**Density of states near the Fermi level, surface energy and mean nearest-neighbour distance in a set of films with (110) faces that contain platinum**

The table gives the density of states near the Fermi level, surface energy and mean nearest-neighbour distance of 9 films with (110) faces that contain platinum, all of which I computed at the PBEsol level using the unnamed plane-wave code.

```
crystal        crystal structure    film  DOS within 0.2 eV of the Fermi level (states/eV per atom)  surface energy (J/m²)  mean nearest-neighbour distance (Å)
YPt2Ge2(110)              P4/nmm   6.3 Å                                                      0.682                   1.31                                 2.57
MgNbPt2(110)              P4/mmm  10.1 Å                                                      0.606                   2.17                                 2.74
PdPt2(110)                I4/mmm   9.8 Å                                                      1.803                   2.15                                 2.72
PtS2(110)                   Pa-3  10.3 Å                                                      0.572                   0.40                                 2.29
MnCoNiPt(110)               Pmm2   4.3 Å                                                      1.301                   2.08                                 2.43
Pt(110)                      fcc   4.2 Å                                                      2.546                   2.42                                 2.64
ZnCuAgPt(110)               Pmm2   4.5 Å                                                      0.387                   1.28                                 2.59
Pt5Rh(110)                P4/mmm   5.8 Å                                                      1.785                   2.34                                 2.69
Fe4CoPt5(110)             P4/mmm   5.7 Å                                                      1.125                   2.57                                 2.62
```

The surface energy ranges from 0.40 J/m² for PtS2(110) to 2.57 J/m² for Fe4CoPt5(110). As a rule, though not without exceptions, the crystals with a higher surface energy are also those whose density of states near the Fermi level is higher. An exception is found for Fe4CoPt5(110) and PdPt2(110): the surface energy of Fe4CoPt5(110) is higher (2.57 J/m² against 2.15 J/m²), yet its density of states near the Fermi level is lower (1.125 states/eV per atom against 1.803 states/eV per atom). Likewise, the surface energy of MgNbPt2(110) (2.17 J/m²) is higher than that of MnCoNiPt(110) (2.08 J/m²), while the density of states near the Fermi level of MgNbPt2(110) (0.606 states/eV per atom) is lower than that of MnCoNiPt(110) (1.301 states/eV per atom).